# Films with (010) faces that contain tin: surface energy and work function

The table covers 8 films with (010) faces that contain tin. Its columns give the surface energy and work function, as calculated with PBE in Quantum ESPRESSO.

| crystal | crystal structure | film | surface energy (J/m²) | work function (eV) |
|---|---|---|---|---|
| GeSn(010) | Fmmm | 8.2 Å | 0.440 | 4.2 |
| CuAuSn2(010) | Imm2 | 5.3 Å | 0.862 | 4.4 |
| Ba2Sn(010) | Pnma | 5.7 Å | 0.344 | 2.0 |
| NiPtSn2(010) | Pnnm | 7.1 Å | 0.931 | 4.3 |
| CdAg2Sn(010) | P2_1/m | 9.6 Å | 0.448 | 4.2 |
| InAgSn(010) | Cm | 8.5 Å | 0.275 | 3.9 |
| Si2GeSnC2(010) | Cm | 5.2 Å | 1.282 | 4.9 |
| HfSnO4(010) | Cmmm | 3.4 Å | 1.906 | 5.8 |

Most crystals with a larger work function also show a higher surface energy. Compare CuAuSn2(010) and NiPtSn2(010). The work function is 4.4 eV for CuAuSn2(010) and 4.3 eV for NiPtSn2(010). The surface energy is 0.862 J/m² for CuAuSn2(010) and 0.931 J/m² for NiPtSn2(010). So CuAuSn2(010) has the larger work function but the lower surface energy.